We calculated the maximum shift of a host atom, maximum atomic spin moment, gap between filled and empty levels and defect formation energy of 11 point defects in crystals that contain oxygen with r2SCAN+D3(BJ), using the unnamed code, and collected the results in the table below.

```
crystal     crystal structure                                                                defect  max. shift of a host atom (Å)  max. spin moment of an atom (μB)  gap between filled and empty levels (eV)  defect formation energy (eV)
RbBe2BO3F2                R32                                           B vacancy, cell of 35 atoms                          0.083                             0.698                                      0.00                        12.219
BaY2O4                 spinel                                          Ba vacancy, cell of 27 atoms                          0.120                             0.470                                      0.37                         9.416
Si3SnO8                  C2/m                            Si vacancy (site 2 of 2), cell of 47 atoms                          0.242                             0.636                                      0.00                        14.939
Al4SnO8                  C2/m                            Al vacancy (4-fold site), cell of 38 atoms                          0.252                             0.579                                      0.68                        13.111
Mg2Al3GaO8               R-3m                                          Al vacancy, cell of 27 atoms                          0.253                             0.486                                      0.00                        12.788
LiTaO3                    R3c                                   Li-on-Ta antisite, cell of 40 atoms                          0.257                             0.884                                      0.00                        13.523
SrSc2O4                  Cmcm                                          Sc vacancy, cell of 41 atoms                          0.323                             0.805                                      0.00                        13.706
Mg2SiO4                spinel                                          Si vacancy, cell of 55 atoms                          0.365                             0.724                                      0.55                        16.998
ScZnInO4                  R3m                                          Zn vacancy, cell of 48 atoms                          0.395                             0.338                                      0.00                         6.557
MgZnO2                   P3m1  Mg vacancy, +2% biaxial strain in the (0001) plane, cell of 35 atoms                          0.462                             0.303                                      0.00                         9.195
La5YO9                     Cm                            La vacancy (site 1 of 5), cell of 44 atoms                          0.968                             0.760                                      0.07                        13.695
```

Of the crystals listed, the La vacancy in La5YO9 had the largest maximum shift of a host atom (0.968 Å) and the B vacancy in RbBe2BO3F2 the smallest (0.083 Å). No clear relation between the maximum shift of a host atom and the defect formation energy was found in this table. The defects considered carried no charge, and their energies were given relative to the pure elements with which atoms were exchanged.